The table below lists the minimum direct gap, energy above the bulk and mean nearest-neighbour distance of 7 single layers, all of which were calculated with r2SCAN+rVV10 in the unnamed code.

| crystal | minimum direct gap (eV) | energy above the bulk (J/m²) | mean nearest-neighbour distance (Å) |
|---|---|---|---|
| TiSnS4 | 1.00 | 0.283 | 2.47 |
| BiSb5Te6Se3 | 1.06 | 0.299 | 2.98 |
| Nb2S5 | 1.07 | 0.231 | 2.26 |
| NbI2O | 1.19 | 0.255 | 2.34 |
| AgBiP2Se6 | 1.86 | 0.267 | 2.33 |
| SnS | 1.93 | 0.510 | 2.57 |
| LaBiI2O2 | 2.46 | 0.275 | 2.72 |

No consistent trend links the mean nearest-neighbour distance to the minimum direct gap across these crystals. Among these crystals, LaBiI2O2 has the largest minimum direct gap, at 2.46 eV, while TiSnS4 has the smallest, at 1.00 eV. The 3 crystals that contain bismuth have a mean minimum direct gap of 1.79 eV, against 1.30 eV for the remaining ones.